**Results for crystals of space group Cmcm: minimum direct gap, effective electron mass and formation energy**

PBE calculations in GPAW gave the minimum direct gap, effective electron mass and formation energy listed here for 11 crystals of space group Cmcm. The mean atomic mass was derived from the formula alone.

```
crystal,mean atomic mass (u),minimum direct gap (eV),electron mass (mₑ),formation energy (eV/atom)
SrScCuS3,48.72,1.13,0.791,-1.6303
SrHfO3,62.82,4.00,0.586,-3.3223
Y2ZrO5,43.63,4.49,0.545,-3.5497
NaHO,13.33,2.87,0.499,-1.3140
MgSO4,20.06,5.60,0.498,-1.9046
K2AgSb,76.96,1.38,0.423,-0.4187
K2CuSb,65.88,1.29,0.419,-0.3301
RbNaSe,62.48,1.24,0.235,-0.9260
ZnSn2O5,47.85,1.06,0.205,-1.5235
BaCdSeO,86.18,1.05,0.175,-1.5371
CdSn2O5,53.73,0.55,0.171,-1.4433
```

In minimum direct gap, the table spanned 0.55 eV (CdSn2O5) to 5.60 eV (MgSO4). A tendency showed between effective electron mass and minimum direct gap: the two mostly rose together. Against this tendency, SrScCuS3 had a larger effective electron mass than MgSO4 (0.791 mₑ and 0.498 mₑ) but a smaller minimum direct gap (1.13 eV and 5.60 eV). Crystals that contain oxygen, 7 in all, averaged 2.80 eV in minimum direct gap, against 1.26 eV for the remaining ones.